**Table of band gaps for crystals of space group Cmc2_1**

VASP 6.6.1 calculations at the PBE level gave the band gaps of the 11 crystals of space group Cmc2_1 listed here. The mean atomic mass is not a calculated result but follows from the formula.

```
crystal	mean atomic mass (u)	band gap (eV)
AlIn2N3	50	0.9
Cd3Te2Se	112	0.3
Mg2GeN3	27	0.0
Ga2InN3	49	0.9
In2Te2O	100	1.2
Ti4Ta	74	0.0
AlIn2As3	80	0.2
AlB2Sb3	69	0.6
Zn2SnO3	50	1.7
MgCd2S3	58	1.8
Y2AlN3	41	1.9
```

Band gap and mean atomic mass show no clear relation in this table.

With PBE, calculated band gaps tend to fall short of measured ones.